# Calculated distance to the site's neighbours, change in volume per atom and gap between filled and empty levels of sulfur-doped crystals

For 11 sulfur-doped crystals, the table shows distance to the site's neighbours, change in volume per atom and gap between filled and empty levels. These are results of PBEsol calculations run in the unnamed code.

| crystal | crystal structure | defect | mean distance to neighbours (Å) | change in volume (%) | gap between filled and empty levels (eV) |
|---|---|---|---|---|---|
| La2MgHfO6 | P2_1/c | S-doped, cell of 40 atoms | 2.349 | 2.9 | 3.862 |
| MgAl2O4 | spinel | S-doped, cell of 56 atoms | 2.269 | 2.2 | 4.222 |
| SiO2 | P1 | S-doped, cell of 60 atoms | 2.110 | 1.3 | 4.853 |
| ZrHf2TiO8 | C222 | S-doped, cell of 48 atoms | 2.420 | 1.1 | 2.297 |
| In5Sb2P3 | Imm2 | S-doped, cell of 30 atoms | 2.655 | 1.0 | 0.000 |
| CdGeAs2 | I-42d | S-doped, cell of 32 atoms | 2.544 | 0.2 | 0.000 |
| K4BrCl3 | R-3m | S-doped, cell of 32 atoms | 3.217 | -0.5 | 0.000 |
| InAgSe2 | I-42d | S-doped, cell of 40 atoms | 2.496 | -0.7 | 0.000 |
| Ga4SnSb2Se | I-42m | S-doped, cell of 32 atoms | 2.507 | -1.0 | 0.000 |
| CuBSe2 | I-42d | S-doped, cell of 32 atoms | 1.948 | -1.1 | 1.340 |
| Pb4TeSe3 | Cmmm | S-doped, cell of 32 atoms | 2.999 | -1.7 | 0.097 |

As a rule, though with exceptions, a crystal with a larger distance to the site's neighbours here has a smaller gap between filled and empty levels. Not every pair follows the tendency. S-doped Pb4TeSe3 has a larger distance to the site's neighbours than S-doped InAgSe2 (2.999 Å and 2.496 Å), but its gap between filled and empty levels is larger (0.097 eV and 0.000 eV). Mean gap between filled and empty levels: 3.808 eV for the 4 crystals that contain oxygen, 0.205 eV for the rest.